For 17 crystals that contain mercury, the longitudinal speed of sound, mean nearest-neighbour distance, Poisson's ratio and Debye temperature were calculated with PBEsol in VASP and are given in the table.

```
crystal             longitudinal speed of sound (km/s)  mean nearest-neighbour distance (Å)  Poisson's ratio  elastic Debye temperature (K)
HgPb2TeS2 (P3m1)                                 2.233                               2.7355           0.3742                            108
Cs2HgSnTe4 (I-42m)                               2.084                               3.0367           0.3041                            109
K2HgSnTe4 (I-42m)                                2.360                               2.9997           0.2827                            134
KHgSe (C2/m)                                     2.557                               2.9260           0.3426                            134
CdHg2Te2S (P3m1)                                 2.995                               2.6742           0.3627                            148
Mg3Hg2Te5 (I-4m2)                                3.178                               2.7972           0.3529                            157
MgHgTeSe (Pmm2)                                  3.223                               2.6624           0.3599                            162
CaHg2 (P6/mmm)                                   2.729                               3.0011           0.3064                            165
Li2HgSiTe3S (Cm)                                 3.042                               2.4207           0.3276                            171
Cu2HgGeTe4 (I-42m)                               3.485                               2.5886           0.3258                            195
Cd3HgS4 (Cm)                                     3.883                               2.5281           0.3744                            200
Zn2HgSeS2 (P3m1)                                 4.029                               2.3885           0.3401                            236
Zn2CdHgS4 (P3m1)                                 4.263                               2.3763           0.3483                            245
Zn3HgSe2S2 (P3m1)                                4.175                               2.4016           0.3296                            250
Zn2HgS3 (P3m1)                                   4.325                               2.3654           0.3369                            259
MgZn2HgS4 (P3m1)                                 4.530                               2.3764           0.3518                            261
CaHgF4 (P4/mmm)                                  4.543                               2.3640           0.3682                            290
```

Where the mean nearest-neighbour distance is larger, the longitudinal speed of sound is mostly lower. The tendency fails for CaHg2 and HgPb2TeS2. Although CaHg2 has the larger mean nearest-neighbour distance (3.0011 Å against 2.7355 Å), its longitudinal speed of sound is higher (2.729 km/s against 2.233 km/s).

Mg3Hg2Te5 has a larger mean nearest-neighbour distance than CdHg2Te2S (2.7972 Å against 2.6742 Å), yet a higher longitudinal speed of sound (3.178 km/s against 2.995 km/s). This pair is a further exception. Li2HgSiTe3S (mean nearest-neighbour distance 2.4207 Å) and Zn3HgSe2S2 (mean nearest-neighbour distance 2.4016 Å) are close in mean nearest-neighbour distance but differ clearly in longitudinal speed of sound, 3.042 km/s against 4.175 km/s.